This brief covers 10 crystals of space group I4/mmm. The densities of states near the Fermi level in the table come from my PBE calculations in Elk 10.4.9. Before these calculations, all structures were relaxed with r2SCAN. Unlike the other columns, the mean atomic mass follows from the formula alone.

| crystal | DOS within 0.2 eV of the Fermi level (states/eV per atom) | mean atomic mass (u) |
|---|---|---|
| Sn5Te4 | 0.41 | 122.66 |
| LaPd2As2 | 0.33 | 100.32 |
| BaPd2As2 | 0.45 | 100.00 |
| SrPd2As2 | 0.39 | 90.06 |
| CaPd2As2 | 0.38 | 80.55 |
| WSi2 | 0.08 | 80.00 |
| CdCu2S2 | 0.38 | 60.72 |
| LaAl4 | 0.51 | 49.37 |
| ZrSi2 | 0.78 | 49.13 |
| BaAl4 | 0.27 | 49.05 |

I find the highest density of states near the Fermi level for ZrSi2 (0.78 states/eV per atom) and the lowest for WSi2 (0.08 states/eV per atom). I find no clear link between the density of states near the Fermi level and the mean atomic mass for these crystals. I see a steady rise of the density of states near the Fermi level in the series CaPd2As2 0.38 states/eV per atom, SrPd2As2 0.39 states/eV per atom, BaPd2As2 0.45 states/eV per atom, where one element moves down its group.